Calculated lattice parameter c, mean nearest-neighbour distance and density for crystals of space group P-42m

This entry gives lattice parameter c, mean nearest-neighbour distance and density for 7 crystals of space group P-42m. The values come from CHGNet 0.3.0 calculations in the chgnet package.

```
crystal     c (Å)  mean nearest-neighbour distance (Å)  density (g/cm³)
Hf2TiGeO8    4.82                                1.895            7.956
ZnCdHg2Te4   6.58                                2.768            6.488
ZrHf2TiO8    5.13                                2.002            7.839
AlGaIn2P4    5.65                                2.425            4.058
Ti4H5        4.51                                1.881            3.996
Hf2TiMoO8    5.00                                1.984            8.018
Hf2TiNbO8    5.02                                1.980            7.931
```

The largest lattice parameter c is that of ZnCdHg2Te4, at 6.58 Å. The smallest lattice parameter c is that of Ti4H5, at 4.51 Å. A larger mean nearest-neighbour distance mostly goes with a larger lattice parameter c in this table. Hf2TiMoO8 goes against this: its mean nearest-neighbour distance is larger than that of Hf2TiNbO8 (1.984 Å against 1.980 Å), yet its lattice parameter c is smaller (5.00 Å against 5.02 Å). Crystals that contain oxygen number 4. On average their lattice parameter c is 4.99 Å. For the remaining crystals it is 5.58 Å.